# Ionisation energy and minimum direct gap of films with (100) faces

The table below lists the ionisation energy and minimum direct gap of 10 films with (100) faces, all calculated with HSE06 in VASP 6.6.1. All geometries had first been relaxed with r2SCAN, a different method from the one used here.

```
crystal         crystal structure    film  ionisation energy (eV)  minimum direct gap (eV)
CaPdBN(100)                P4/nmm   9.3 Å                    3.11                      0.5
AlIn2Sb3(100)               I-4m2   9.1 Å                    5.03                      1.5
PbSe2(100)                 I4/mcm   6.4 Å                    5.22                      0.7
Al4GaSb5(100)                Imm2   8.7 Å                    5.24                      1.4
B2Te5(100)                   I4/m   7.6 Å                    5.38                      1.5
In2AsN(100)                Pmn2_1   7.8 Å                    5.58                      1.5
SrCaTi2O6(100)              I-42m   8.1 Å                    7.12                      3.9
TiGeO4(100)                 I-4m2   7.4 Å                    8.41                      4.8
TiO2(100)                  rutile   9.2 Å                    8.69                      4.0
WO3(100)                   P4/ncc  13.1 Å                    9.73                      2.3
```

Sorting the table by ionisation energy reveals a broad trend: crystals with a higher ionisation energy mostly have a larger minimum direct gap too. Al4GaSb5(100) and AlIn2Sb3(100) do not fit the pattern. The ionisation energy of Al4GaSb5(100), 5.24 eV, is higher than that of AlIn2Sb3(100), 5.03 eV, but its minimum direct gap is smaller: 1.4 eV versus 1.5 eV. A mean minimum direct gap of 4.2 eV for the 3 crystals that contain titanium stands against 1.3 eV for all the others. CaPdBN(100) has the smallest minimum direct gap in the set, 0.5 eV, while that of TiGeO4(100) is the largest, at 4.8 eV.